Calculated formation energies for crystals that contain copper

Calculations with PBE in VASP were carried out for 10 crystals that contain copper, and the resulting formation energies are collected in the table. No calculation is needed for the mean atomic mass, which is fixed by the formula of each crystal.

```
crystal                mean atomic mass (u)  formation energy (eV/atom)
ScCuF4 (R-3m)                          30.7                       −2.78
CuSbS2 (R-3m)                          62.4                       −0.09
CuWS4 (P-1)                            62.6                       −0.26
InCuO (P-42m)                          64.8                       −0.39
GaCoCuAs (Pmn2_1)                      66.8                       −0.12
Ti2GaCuSe6 (P4/mmm)                    70.3                       −0.24
Fe2Cu3Pd5B2 (F-43m)                    71.3                       −0.10
Zr3HfCu2 (P2/m)                        96.5                       −0.15
InCu4Au3Sn4 (P4mm)                    119.6                       −0.05
La4Cu2AgHgSb8 (I-42m)                 122.8                       −0.70
```

When mean atomic mass is compared with formation energy, no clear pattern is found for these crystals. Of all entries, InCu4Au3Sn4 has the highest formation energy, at −0.05 eV/atom, while ScCuF4 has the lowest formation energy, at −2.78 eV/atom.